# Films with (010) faces: band gap and ionisation energy

The table lists the band gap and ionisation energy of 7 films with (010) faces, calculated with TASK in VASP 6.6.1. Crystal structures come from a prior relaxation with HSE06.

| crystal | crystal structure | film | band gap (eV) | ionisation energy (eV) |
|---|---|---|---|---|
| Al4Sb2AsP(010) | Cm | 10.4 Å | 1.37 | 5.44 |
| Cd4HgTe4Se(010) | Imm2 | 11.4 Å | 1.56 | 5.47 |
| MgSn2Pb2Se5(010) | Imm2 | 12.0 Å | 1.56 | 4.24 |
| CdGeN2(010) | Pna2_1 | 13.7 Å | 1.95 | 5.64 |
| InAlN2(010) | Pna2_1 | 10.0 Å | 2.43 | 5.50 |
| Al4GaAsP4(010) | Cm | 3.9 Å | 3.08 | 6.21 |
| NbAlO4(010) | P2_12_12 | 4.9 Å | 3.76 | 6.70 |

Where the ionisation energy is higher, the band gap is mostly larger as well. Al4Sb2AsP(010) runs against this: its ionisation energy is higher than that of MgSn2Pb2Se5(010) (5.44 eV against 4.24 eV), but its band gap is smaller (1.37 eV against 1.56 eV). The band gap averages 2.66 eV over the 4 crystals that contain aluminium and 1.69 eV over all others.